## Point defects in crystals that contain cobalt: distance to the site's neighbours and change in volume per atom

Listed below are 8 point defects in crystals that contain cobalt with their distance to the site's neighbours and change in volume per atom, as obtained from EAM calculations in LAMMPS.

| crystal | crystal structure | defect | mean distance to neighbours (Å) | change in volume (%) |
|---|---|---|---|---|
| Co4Pd3 | C2/m | 6.67% Cu | 2.640 | −0.677 |
| Fe9Co7 | Pm-3m | Pt-doped, cell of 32 atoms | 2.481 | −0.108 |
| TaCo6W | P-6m2 | 8.33% Ni, +0.75% biaxial strain in the (0001) plane | 2.554 | −0.084 |
| FeCo | CsCl type | Ni-doped, cell of 32 atoms | 2.454 | 0.068 |
| Fe2Co3Ni3 | Pmmm | 16.7% Pt | 2.534 | 0.678 |
| TaCo2 | cubic Laves | Zr-doped, cell of 24 atoms | 2.879 | 0.765 |
| CoCu5 | P-3m1 | 5% Pd | 2.573 | 1.257 |
| CoCu | R-3m | 25% Al | 2.572 | 5.166 |

From these values, no systematic dependence of the change in volume per atom on the distance to the site's neighbours can be identified.